## Comparison of crystals that contain antimony by calculated band gaps

The table reports band gaps for 9 crystals that contain antimony. These values were not measured but calculated, with HSE06@PBE in GPAW 26.7.0. The geometries used here had been obtained beforehand by relaxation with PBE. The mean atomic mass is not a result of the calculations but follows directly from the chemical formula.

```
crystal            mean atomic mass (u)  band gap (eV)
Sb4Te5Se (Cm)                       120           0.53
Cs3Sb (Fm-3m)                       130           1.19
Al2InSbAs2 (Cm)                      73           1.23
NaMgSb (P4/nmm)                      56           1.56
Al4SbAs3 (Cm)                        57           1.64
Rb3BiSbCl9 (P3m1)                    65           3.49
KSbN2O8 (R-3)                        26           3.91
Sr2YSbO6 (I4/m)                      48           5.38
CsSbF6 (R-3)                         46           7.38
```

The band gap is largest for CsSbF6 (7.38 eV) and smallest for Sb4Te5Se (0.53 eV). Crystals with a larger band gap tend to have a lower mean atomic mass. Counter to the trend, Rb3BiSbCl9 shows a mean atomic mass of 65 u, which is higher than the 56 u found for NaMgSb, even though Rb3BiSbCl9 has the larger band gap (3.49 eV against 1.56 eV).